# Mean nearest-neighbour distance, density and formation energy of crystals that contain osmium

Below are 8 crystals that contain osmium, each with its mean nearest-neighbour distance, density and formation energy as calculated with AM05 in VASP.

<table>
<tr><th>crystal</th><th>mean nearest-neighbour distance (Å)</th><th>density (g/cm³)</th><th>formation energy (eV/atom)</th></tr>
<tr><td>Os4GeSn3 (R3)</td><td>2.5626</td><td>14.98</td><td>0.3317</td></tr>
<tr><td>RuOs3GeSn3 (P1)</td><td>2.5597</td><td>13.94</td><td>0.2138</td></tr>
<tr><td>Ru2Os2GeSn3 (P1)</td><td>2.5578</td><td>12.88</td><td>0.1001</td></tr>
<tr><td>Ru3OsGeSn3 (P1)</td><td>2.5580</td><td>11.82</td><td>−0.0101</td></tr>
<tr><td>Al3GaOs2 (C2)</td><td>2.5732</td><td>10.66</td><td>−0.4614</td></tr>
<tr><td>In3Os (P4_2/mnm)</td><td>2.6620</td><td>9.96</td><td>0.0325</td></tr>
<tr><td>In12FeOs3 (Amm2)</td><td>2.6367</td><td>9.53</td><td>0.0314</td></tr>
<tr><td>V6OsGe (Pm-3)</td><td>2.4063</td><td>8.99</td><td>−0.3594</td></tr>
</table>

The density ranges from 8.99 g/cm³ for V6OsGe up to 14.98 g/cm³ for Os4GeSn3. Crystals with a higher formation energy mostly have a higher density too. In3Os and Ru3OsGeSn3 go against this. In3Os has the higher formation energy, 0.0325 eV/atom to −0.0101 eV/atom, while its density of 9.96 g/cm³ is lower than the 11.82 g/cm³ of Ru3OsGeSn3. Mean density: 13.41 g/cm³ for the 4 crystals that contain tin, 9.79 g/cm³ for all others.

Whether all of these crystals can be made is not something these calculations show. Some are known only on paper.